# Iodine-doped crystals: calculated substitution energy and distance to the site's neighbours

In the table below are the substitution energy and distance to the site's neighbours of 9 iodine-doped crystals. These values were not taken from elsewhere but calculated by us with PET-OMat-S+D3(BJ) in UPET 0.3.1.

```
crystal     crystal structure                                                             defect  substitution energy (eV)  mean distance to neighbours (Å)
MoS2                 P6_3/mmc  I-doped, +1% biaxial strain in the (0001) plane, cell of 24 atoms                     1.262                           2.7370
SbTe                    P-3m1                                          I-doped, cell of 48 atoms                    -0.196                           3.2761
Ga4TeSe2S                P3m1                                          I-doped, cell of 32 atoms                    -0.146                           2.7548
MoSeS                      Pm                                          I-doped, cell of 24 atoms                     0.838                           2.7252
SbSeBr                   Pnma                                          I-doped, cell of 24 atoms                     0.330                           3.1384
ZrSnSe2S2                  Pm                                          I-doped, cell of 24 atoms                    -0.520                           3.0126
Pt3SnSe2S6               P3m1                                          I-doped, cell of 36 atoms                     0.594                           2.6754
In4Se3S                  P3m1                                          I-doped, cell of 32 atoms                     0.401                           2.9595
Se                     P3_121                                          I-doped, cell of 27 atoms                     0.198                           2.7829
```

There is a general tendency for the distance to the site's neighbours to be smaller where the substitution energy is higher, even if not every crystal follows it. This tendency does not hold everywhere. I-doped MoS2 has a higher substitution energy than I-doped Pt3SnSe2S6 (1.262 eV against 0.594 eV), yet its distance to the site's neighbours of 2.7370 Å is larger than the 2.6754 Å of I-doped Pt3SnSe2S6. Among these crystals, I-doped MoS2 has the highest substitution energy, at 1.262 eV, while I-doped ZrSnSe2S2 has the lowest, at -0.520 eV.